**Films that contain lead: surface energy and band gap**

Calculated with PBEsol in PySCF 2.15.1, the surface energy and band gap of 10 films that contain lead are set out below.

| crystal | crystal structure | film | surface energy (J/m²) | band gap (eV) |
|---|---|---|---|---|
| CdPbS2(100) | Pmn2_1 | 3.9 Å | 0.303 | 1.36 |
| LiPb(110) | CsCl type | 7.4 Å | 0.523 | 0.00 |
| SnPbTeS(11-20) | R3m | 6.5 Å | 0.460 | 0.32 |
| Pb2TeSe(11-20) | R-3m | 6.7 Å | 0.547 | 0.00 |
| RuPb2(100) | rutile | 6.7 Å | 0.964 | 0.00 |
| PbBr2(100) | rutile | 14.1 Å | 0.126 | 2.77 |
| SiGe2Pb(11-20) | R3m | 8.3 Å | 0.655 | 0.00 |
| SiGePbC(11-20) | P3m1 | 3.8 Å | 0.755 | 0.78 |
| PbCl2(110) | fluorite | 7.3 Å | 0.261 | 2.94 |
| SnPb5Se6(010) | C2/m | 6.4 Å | 0.560 | 0.00 |

There is a general tendency for a higher surface energy to be accompanied by a smaller band gap. The tendency does not hold for SiGePbC(11-20) and LiPb(110). Here the crystal with the higher surface energy, SiGePbC(11-20) (0.755 J/m² against 0.523 J/m²), has the larger band gap (0.78 eV against 0.00 eV).